Scope: 14 crystals that contain nitrogen. Quantities: minimum direct gaps. Method: HSE06, run in VASP 6.6.1. Structural relaxation was done separately, with PBEsol, prior to these calculations. No calculation is needed for the mean atomic mass, which follows from the formula.

```
crystal         structure  mean atomic mass (u)  minimum direct gap (eV)
SrVN2              P2_1/c                 41.64                    1.393
Na6I3N              Fm-3m                 53.26                    1.523
Sc3GaN4              Pmmm                 32.58                    1.564
Al3P2N              I-4m2                 26.15                    1.690
YSc2InN4            I-4m2                 43.71                    1.830
Ga4InN5             I-4m2                 46.37                    2.201
ScN              P6_3/mmc                 29.48                    2.271
ScAl2In3N6           P31m                 43.95                    2.464
ScInN2               P2/m                 46.95                    2.526
Sc2InN3              Immm                 41.13                    2.889
YScAl2In2N6          P3m1                 41.79                    3.115
YAlInN3              P2_1                 45.45                    3.364
TiNF         half-Heusler                 26.96                    3.818
ScAl2B3N6            P31m                 17.95                    5.023
```

The minimum direct gap is largest for ScAl2B3N6, at 5.023 eV, and smallest for SrVN2, at 1.393 eV. No clear relation between the minimum direct gap and the mean atomic mass is apparent in these data. For the 5 crystals that contain aluminium, the mean minimum direct gap is 3.131 eV, compared with 2.224 eV for the others.